In this example, VASP 6.6.1 and r2SCAN were used to calculate the maximum gap near the Fermi level, maximum atomic spin moment and defect formation energy for 7 point defects in crystals that contain nitrogen, and the results are collected in the table below.

| crystal | crystal structure | defect | max. gap near the Fermi level (eV) | max. spin moment of an atom (μB) | defect formation energy (eV) |
|---|---|---|---|---|---|
| SiGe2Sn3N8 | Pm | Sn vacancy (site 1 of 3), cell of 27 atoms | 0.7 | 0.65 | 7.722 |
| Ga3AlN4 | P3m1 | Al vacancy, cell of 31 atoms | 0.8 | 0.57 | 8.978 |
| YGa2N3 | P3m1 | Y vacancy, cell of 23 atoms | 1.1 | 0.30 | 4.510 |
| Al5GaN6 | P3m1 | Al vacancy (site 1 of 5), cell of 47 atoms | 1.9 | 0.52 | 9.115 |
| BN | zinc blende | N interstitial, cell of 55 atoms | 2.0 | 0.34 | 12.508 |
| Si2GeN4 | P1 | Si vacancy (site 8 of 8), cell of 27 atoms | 2.2 | 0.68 | 11.591 |
| NaCNO | R3m | N vacancy, cell of 51 atoms | 4.4 | 0.35 | 3.620 |

In this set of crystals, the maximum atomic spin moment does not tell us much about the maximum gap near the Fermi level. The two show no clear connection. If we average separately, the 3 crystals that contain gallium reach a mean maximum gap near the Fermi level of 1.3 eV, and the rest reach 2.3 eV. Looking down the column, the N vacancy in NaCNO has the largest maximum gap near the Fermi level in the table (4.4 eV), while the Sn vacancy in SiGe2Sn3N8 has the smallest (0.7 eV).